This table holds 7 crystals that contain selenium. For each one it gives the volume per atom and minimum optical phonon frequency, as calculated with vdW-DF3-opt2 in Quantum ESPRESSO.

| crystal | structure | volume per atom (Å³) | min. optical phonon at Γ (cm⁻¹) |
|---|---|---|---|
| SiSe2 | CdI2 type | 21.62 | 126.54 |
| MgAl2Se4 | R-3m | 24.17 | 39.76 |
| LiInSeS | I2_12_12_1 | 24.31 | 70.26 |
| MgGa2Se4 | R-3m | 24.33 | 35.04 |
| GaInSe3 | P6_3/mmc | 24.98 | -122.46 |
| MgSc2Se4 | R-3m | 27.34 | 20.05 |
| InSe | P-6m2 | 29.63 | 18.77 |

The table shows a trend. When the volume per atom is larger, the minimum optical phonon frequency is mostly lower. Compare LiInSeS and MgAl2Se4: volume per atom 24.31 Å³ and 24.17 Å³, minimum optical phonon frequency 70.26 cm⁻¹ and 39.76 cm⁻¹. Here the crystal with the larger volume per atom has the higher minimum optical phonon frequency, against the trend. Of the crystals here, 3 contain indium. For them the mean minimum optical phonon frequency is -11.14 cm⁻¹, against 55.35 cm⁻¹ for the others. Look for negative numbers in the frequency column. Each one is an imaginary frequency. A structure with such a frequency is not stable in this form.